**Effective electron mass, minimum direct gap, effective hole mass and mean nearest-neighbour distance for a set of crystals that contain aluminium**

The table below gives the effective electron mass, minimum direct gap, effective hole mass and mean nearest-neighbour distance of 12 crystals that contain aluminium, calculated with SCAN in VASP.

| crystal | structure | electron mass (mₑ) | minimum direct gap (eV) | hole mass (mₑ) | mean nearest-neighbour distance (Å) |
|---|---|---|---|---|---|
| La2AlBiO6 | P-6m2 | 3.086 | 3.0 | 1.1 | 2.1425 |
| AlGaIn2N4 | I-4 | 0.143 | 1.3 | 0.4 | 1.9676 |
| LaMgAlO4 | I4mm | 0.386 | 3.5 | 2.0 | 1.8719 |
| LuScAl2S6 | P2_1/c | 1.317 | 1.5 | 0.7 | 2.3540 |
| ScAl2Ga2N5 | R3m | 0.247 | 3.0 | 0.7 | 1.9305 |
| YAl3InN5 | Imm2 | 0.467 | 2.0 | 0.5 | 2.0792 |
| KAlF4 | I-4m2 | 0.577 | 7.5 | 3.5 | 1.8620 |
| YAlN2 | P4/mmm | 0.123 | 0.8 | 0.3 | 2.2805 |
| InAlN2 | P3m1 | 0.171 | 1.3 | 0.5 | 1.9490 |
| ScAl2GaN4 | P4/mmm | 0.280 | 1.2 | 0.4 | 2.0361 |
| AlTlAsP | R3m | 0.038 | 0.4 | 0.1 | 2.4379 |
| ScAlN2 | P4/mmm | 0.278 | 1.1 | 0.3 | 2.1542 |

Crystals with a larger minimum direct gap tend, on the whole, to have a smaller mean nearest-neighbour distance. An exception can be seen in La2AlBiO6, whose minimum direct gap (3.0 eV) is larger than that of InAlN2 (1.3 eV), while its mean nearest-neighbour distance (2.1425 Å) is larger than that of InAlN2 (1.9490 Å).